For 11 crystals of space group R3m, the volume per atom and elastic constant C11 were calculated with PET-OMat-S. The calculations were performed with UPET 0.3.1, and the results are collected in the table.

```
crystal      volume per atom (Å³)  C11 (GPa)
Ga2In2SbAs3                28.329         80
Ti2AlNi2P                  14.693        240
CoCu2Pt2                   13.438        332
Al2In3AsP4                 24.628        115
In5Sb3N2                   27.244         45
AlNiCu3                    12.204        214
MgCoO2                     12.287        195
Ti2Al3Co3                  14.339        150
BeGeAsP                    18.938        139
NbSn2B                     19.424        141
Nb3V3Mn2                   14.507        248
```

The elastic constant C11 is highest for CoCu2Pt2 (332 GPa) and lowest for In5Sb3N2 (45 GPa). Where the elastic constant C11 is higher, the volume per atom is mostly smaller.

This trend is not followed by Nb3V3Mn2 and MgCoO2. For Nb3V3Mn2, the elastic constant C11 is 248 GPa and the volume per atom is 14.507 Å³, while for MgCoO2 they are 195 GPa and 12.287 Å³. Thus the elastic constant C11 of Nb3V3Mn2 is higher, but its volume per atom is larger. Another deviation is observed for Ti2AlNi2P and Ti2Al3Co3. The higher elastic constant C11 is obtained for Ti2AlNi2P (240 GPa, against 150 GPa for Ti2Al3Co3), but the volume per atom of Ti2AlNi2P, 14.693 Å³, is larger than the value of 14.339 Å³ obtained for Ti2Al3Co3. The 3 crystals that contain indium have a mean elastic constant C11 of 80 GPa, whereas the mean for the remaining crystals is 207 GPa.